### Computed maximum zone-centre phonon frequency without LO shift, density and formation energy for a set of crystals of space group Immm

For 6 crystals of space group Immm, the maximum zone-centre phonon frequency without LO shift, density and formation energy were calculated with MACE-MPA-0 in MACE 0.3.16. The results follow.

```
crystal  max. phonon at Γ, no LO shift (cm⁻¹)  density (g/cm³)  formation energy (eV/atom)
InNi2Bi                                 159.0            10.17                      0.1407
Ta3WSi8                                 368.3             9.26                     -0.3853
HgPb2S3                                 215.3             7.81                     -0.3322
Nb3WSi8                                 376.4             6.65                     -0.4459
Zr2GeO6                                 607.4             6.02                     -2.6946
V3WSi8                                  377.7             6.00                     -0.4117
```

Crystals with a higher maximum zone-centre phonon frequency without LO shift tend to have a lower density. The trend does not hold for Ta3WSi8 against HgPb2S3. Although Ta3WSi8 has a higher maximum zone-centre phonon frequency without LO shift, 368.3 cm⁻¹ compared with 215.3 cm⁻¹, its density of 9.26 g/cm³ is higher than the 7.81 g/cm³ of HgPb2S3.